For 10 crystals of space group Cm, the effective electron mass and density were computed with PBEsol in VASP. The table shows them.

| crystal | electron mass (mₑ) | density (g/cm³) |
|---|---|---|
| AlIn3As2P2 | 0.048 | 4.779 |
| MgZn3CdO5 | 0.144 | 5.439 |
| Zn5Cd3S8 | 0.149 | 4.508 |
| Mg4ZnCdTe6 | 0.152 | 4.416 |
| ScAlGa2In2N6 | 0.197 | 5.610 |
| YSc4GaN6 | 0.221 | 5.063 |
| MgZnGeO4 | 0.287 | 4.516 |
| Al4InSb2P3 | 0.364 | 3.764 |
| TaBi2SbO8 | 0.979 | 8.627 |
| ZrTi2GeO8 | 1.095 | 4.507 |

The density is highest for TaBi2SbO8 (8.627 g/cm³) and lowest for Al4InSb2P3 (3.764 g/cm³). Across these crystals, the effective electron mass says little about the density.